I ran PBE calculations in VASP for 15 crystals of space group P4/mmm. The table gives their densities. Unlike the other columns, the mean atomic mass is fixed by the formula.

\begin{tabular}{lrr}
\hline
crystal & mean atomic mass (u) & density (g/cm³) \\
\hline
Mg2SeS & 40 & 3.425 \\
Ba3CaP2O & 76 & 3.656 \\
KNiF3 & 31 & 3.813 \\
Sr3Ti2NbO9 & 40 & 5.202 \\
GePbSe2 & 109 & 6.794 \\
Sr2HfRuO6 & 55 & 6.846 \\
CaSn2PbO6 & 58 & 7.017 \\
BaPd2As2 & 100 & 7.386 \\
TaGaSn2O6 & 58 & 7.572 \\
AlCdNi6C2 & 52 & 7.703 \\
Cu6AuSn & 87 & 10.272 \\
Ta2SiC & 100 & 11.774 \\
Ti2TaRu4W & 108 & 11.865 \\
LaAu3 & 182 & 13.207 \\
CaZrPt6 & 163 & 16.033 \\
\hline
\end{tabular}

Crystals with a higher mean atomic mass mostly have a higher density as well. It is a tendency, not a strict rule. Against this, GePbSe2 has a higher mean atomic mass than AlCdNi6C2 (109 u against 52 u). Its density, 6.794 g/cm³, is lower than that of AlCdNi6C2, 7.703 g/cm³. The lower density of GePbSe2 comes from how much room its atoms take. Its volume per atom is 26.750 Å³, compared with 11.114 Å³ for AlCdNi6C2. This holds even though its atoms are heavier. Density is mean atomic mass divided by volume per atom, and here the volume ratio is larger than the mass ratio. The density of CaZrPt6 is the highest here, 16.033 g/cm³. The density of Mg2SeS is the lowest, 3.425 g/cm³. Similar mean atomic mass doesn't mean similar density here. GePbSe2 and Ti2TaRu4W have 109 u and 108 u for the first, and 6.794 g/cm³ and 11.865 g/cm³ for the second.

These results do not tell us which of the crystals can be made. Some have never been made and exist only on paper.